Below are maximum gap near the Fermi level and change in volume per atom of 15 point defects in crystals that contain sulfur. The values come from PBE calculations run in GPAW.

| crystal | crystal structure | defect | max. gap near the Fermi level (eV) | change in volume (%) |
|---|---|---|---|---|
| Cu2ZnSnS4 | I-42m | Ga-doped, cell of 32 atoms | 0.201 | 1.0 |
| Zn3CdSe2S2 | P3m1 | 16.7% Al | 0.201 | 1.6 |
| GaInCu2S4 | I-4 | Zn-doped, cell of 32 atoms | 0.206 | 1.9 |
| ZrHfSi2S2 | P4mm | Sn-doped, cell of 24 atoms | 0.245 | 2.7 |
| Al4Te2SeS | Pm | 25% Sn, +0.5% biaxial strain in the (100) plane | 0.263 | 10.1 |
| Pb2TeS | R-3m | 25% Se, −1.5% biaxial strain in the (0001) plane | 0.309 | 0.9 |
| CdS | NiAs type | Sb-doped, cell of 36 atoms | 0.325 | 1.4 |
| AgGaS2 | I-42d | Ge-doped, cell of 32 atoms | 0.457 | 1.0 |
| Ge4TeSe2S | R3m | Cl-doped, cell of 32 atoms | 0.490 | 0.9 |
| Cd3SeS2 | P3m1 | Al-doped, cell of 36 atoms | 0.865 | -0.3 |
| SnS2 | Fd-3m | Br-doped, cell of 24 atoms | 1.083 | 1.8 |
| ZnS | P6_3mc | Sb-doped, cell of 32 atoms | 1.196 | 3.2 |
| Zn2CdS3 | R3 | Hg-doped, cell of 24 atoms | 1.208 | 2.5 |
| MgZn5S6 | P3m1 | P-doped, cell of 36 atoms | 1.682 | 0.5 |
| CsLi3S2 | P-3m1 | As-doped, cell of 36 atoms | 1.715 | 1.5 |

At the top of the change in volume per atom range is Al4Te2SeS with 25% Sn with 10.1 %. At the bottom is Al-doped Cd3SeS2 with -0.3 %. The table gives no clear connection between maximum gap near the Fermi level and change in volume per atom. Averaged over the 3 crystals that contain tellurium, change in volume per atom is 4.0 %. Over the remaining crystals it is 1.6 %.